For 13 crystals that contain scandium, the density, mean nearest-neighbour distance and formation energy were calculated with PET-OMat-S, using UPET 0.3.1, and the results are collected in the following table.

| crystal | structure | density (g/cm³) | mean nearest-neighbour distance (Å) | formation energy (eV/atom) |
|---|---|---|---|---|
| ScGe2Sb3Se8 | C222 | 5.4 | 2.779 | −0.384 |
| Sc2Al3Fe | R-3m | 3.7 | 2.730 | −0.463 |
| Sc2GeTe2Se2 | C2 | 5.0 | 2.689 | −0.977 |
| Sc2BeP2Te | P-6m2 | 3.3 | 2.372 | −0.801 |
| YScAl2N4 | Cmmm | 4.5 | 2.209 | −1.246 |
| Sc5AlInN7 | Cm | 4.9 | 2.198 | −1.488 |
| Sc2TiN3 | P-3m1 | 4.6 | 2.190 | −1.911 |
| YScAl2N4 | P2/m | 4.7 | 2.157 | −1.397 |
| Sc2AlGaN4 | Cm | 4.8 | 2.119 | −1.233 |
| ScGa3C3 | P-6m2 | 4.8 | 2.031 | 0.595 |
| ScGa2N3 | P6_3mc | 4.9 | 1.993 | −0.857 |
| ScAl2Ga3N6 | P31m | 4.6 | 1.942 | −1.010 |
| ScGa2B3N6 | P3m1 | 4.5 | 1.705 | −0.547 |

Within this set, the largest mean nearest-neighbour distance belongs to ScGe2Sb3Se8 (2.779 Å), while the smallest mean nearest-neighbour distance is found for ScGa2B3N6 (1.705 Å). In these data, knowledge of the formation energy gives little indication of the mean nearest-neighbour distance.